For 8 crystals of four elements, we calculated the effective electron mass and band gap with RPBE, using SIESTA 5.4.2. The results are collected in the table below. All structures used here were relaxed beforehand with PBEsol. The mean atomic mass in the table is not a result of the calculations but follows directly from the formula.

```
crystal     structure  electron mass (mₑ)  band gap (eV)  mean atomic mass (u)
Sc2ZnGeO6       P-6m2                 0.5           0.37                    32
CaLa3As3S       P-6m2                 0.6           0.58                    89
AlIn2Cu3O6       C2/m                 0.5           0.71                    45
AlInCu2O4       P-3m1                 0.5           0.78                    42
Zr2HfSiO8        Pmmm                 0.6           1.61                    43
Ba2CaWO6         I4/m                 0.9           2.98                    59
BaHf2PbO6        Pmm2                 0.9           3.64                    80
BaCaHf2O6        Imm2                 0.8           4.21                    63
```

Of all entries, BaCaHf2O6 shows the largest band gap and Sc2ZnGeO6 the smallest, at 4.21 eV and 0.37 eV respectively. Crystals with a larger band gap tend to have a larger effective electron mass as well, although the trend is not strict. AlInCu2O4 runs against this trend. Its band gap is larger than that of CaLa3As3S (0.78 eV against 0.58 eV), yet its effective electron mass is smaller (0.5 mₑ against 0.6 mₑ). Taking only the 3 crystals that contain barium, the mean band gap comes to 3.61 eV. Over all other entries it is 0.81 eV. Band gaps calculated with RPBE are usually smaller than measured ones.